**Table of density and elastic constant C12, crystals of four elements**

Calculations with RPBE in SIESTA gave the density and elastic constant C12 shown here. The set covers 18 crystals of four elements. The mean atomic mass is not a calculated result. It follows from the formula.

```
crystal	structure	density (g/cm³)	C12 (GPa)	mean atomic mass (u)
CdHgSeS	P3m1	5.852	35	106.01
ZnCd2Te2S	P3m1	4.957	28	96.24
ZnHgSeS	R3m	6.045	44	94.25
YPbPS	P4/mmm	5.846	57	89.78
Ba6NaLiN2	P-6m2	3.527	16	88.19
CsLaNF	R3m	5.236	40	76.21
Mg2Zn3Cd2Se7	R3m	4.437	36	73.03
MgCd3Se2S2	P3m1	4.318	40	72.95
Cs2LaAgCl6	Fm-3m	3.376	17	72.53
ZnCdSeS	R3m	4.683	39	72.21
Cs2NaLaCl6	Fm-3m	2.933	11	64.04
Cs2TaNbO6	P4/mmm	7.280	79	63.57
Cs2LiLaCl6	Fm-3m	3.092	15	62.44
TaNbAg2O6	R3	7.503	91	58.56
BeCdSeS	P3m1	4.354	39	58.11
Ba2TaAlO6	Fm-3m	7.250	109	57.86
MgZnSeS	R3m	3.413	41	50.18
MgAlHC	P4/mmm	2.581	43	16.08
```

Of all entries, Ba2TaAlO6 shows the highest elastic constant C12, 109 GPa. At the other end is Cs2NaLaCl6, with 11 GPa. In most cases, where the elastic constant C12 is higher, the density is higher. Not all pairs follow the trend. MgAlHC has a higher elastic constant C12 than ZnCd2Te2S (43 GPa vs. 28 GPa). Its density is lower, though: 2.581 g/cm³ vs. 4.957 g/cm³. Among the 3 crystals that contain tantalum, the mean elastic constant C12 is 93 GPa. Among the others it is 33 GPa.